Listed are 9 films with (11-20) faces with their ionisation energy, surface energy and band gap, as calculated in Quantum ESPRESSO 7.5 with PBE.

| crystal | crystal structure | film | ionisation energy (eV) | surface energy (J/m²) | band gap (eV) |
|---|---|---|---|---|---|
| InAuTe2(11-20) | R3m | 4.6 Å | 5.33 | 0.09 | 1.49 |
| In2BiSb(11-20) | R3m | 7.2 Å | 4.38 | 0.31 | 0.24 |
| Pb2PF(11-20) | R-3m | 4.2 Å | 4.06 | 0.27 | 1.10 |
| SiGe2C(11-20) | P3m1 | 7.2 Å | 4.71 | 0.61 | 0.21 |
| Ge2SnTe2Se(11-20) | P3m1 | 6.3 Å | 4.85 | 0.32 | 0.60 |
| Ga4As3P(11-20) | R3m | 8.0 Å | 5.05 | 0.57 | 1.13 |
| Al2Ga2InSb5(11-20) | R3m | 8.9 Å | 4.68 | 0.44 | 0.77 |
| Al2GaSb3(11-20) | P3m1 | 4.4 Å | 5.02 | 0.41 | 1.29 |
| HgAs2O6(11-20) | P-31m | 5.0 Å | 7.31 | 0.29 | 2.54 |

Of the crystals listed, HgAs2O6(11-20) had the highest ionisation energy, 7.31 eV, and Pb2PF(11-20) the lowest ionisation energy, 4.06 eV. On the whole, a higher ionisation energy went with a larger band gap in this table. The comparison of SiGe2C(11-20) with Pb2PF(11-20) ran the other way. With 4.71 eV against 4.06 eV, SiGe2C(11-20) had the higher ionisation energy, yet its band gap of 0.21 eV was smaller than the 1.10 eV of Pb2PF(11-20).